# Density and lattice parameter c for a set of crystals of space group C2/c that contain gold

For each of 8 crystals of space group C2/c that contain gold, the table gives density and lattice parameter c. Values are results of PBEsol calculations carried out with the unnamed plane-wave code.

```
crystal   density (g/cm³)   c (Å)
AuPt2              20.762  4.8254
AgAuPt             17.161  4.8968
Ag2Au              13.642  4.9779
AuO                11.123  5.5510
In2AuSb2            9.099  6.5112
AuSn2Sb2            8.969  6.6235
AuSb4               8.575  6.9861
AuSi2Sb2            7.361  7.4448
```

At the upper end of the density range is AuPt2 with 20.762 g/cm³. At the lower end is AuSi2Sb2 with 7.361 g/cm³. For all crystals listed, the order by lattice parameter c is the order by density reversed, without deviation. Averaged over the 4 crystals that contain antimony, the density is 8.501 g/cm³, against 15.672 g/cm³ for the remaining crystals.